### Crystals of space group P3 that contain oxygen: volume per atom and density

For 8 crystals of space group P3 that contain oxygen, the volume per atom and density were calculated with SevenNet-0 using SevenNet, and the results are collected in the table below. Of the quantities tabulated, only the mean atomic mass is obtained from the formula rather than calculated.

```
crystal    mean atomic mass (u)  volume per atom (Å³)  density (g/cm³)
Na2PIO8                    27.7                28.418            1.616
Na2PBrO8                   23.7                26.399            1.493
Na2PClO8                   20.0                24.463            1.360
Ti2GeSnO8                  34.6                23.794            2.414
ZrSiGe2O8                  32.7                20.186            2.691
TiSi2SnO8                  29.2                19.546            2.483
HfSi3O8                    32.6                18.951            2.853
SiGeO4                     27.5                17.141            2.659
```

The density and the volume per atom broadly move in opposite directions: entries whose density is higher mostly have a volume per atom that is smaller. An exception is Na2PIO8 compared with Na2PClO8: although the density of Na2PIO8 is higher (1.616 g/cm³ against 1.360 g/cm³), its volume per atom is larger (28.418 Å³ against 24.463 Å³). Despite occupying more volume per atom, Na2PIO8 is denser than Na2PClO8, since its average atomic mass of 27.7 u exceeds the 20.0 u of Na2PClO8 by enough to outweigh the difference in volume.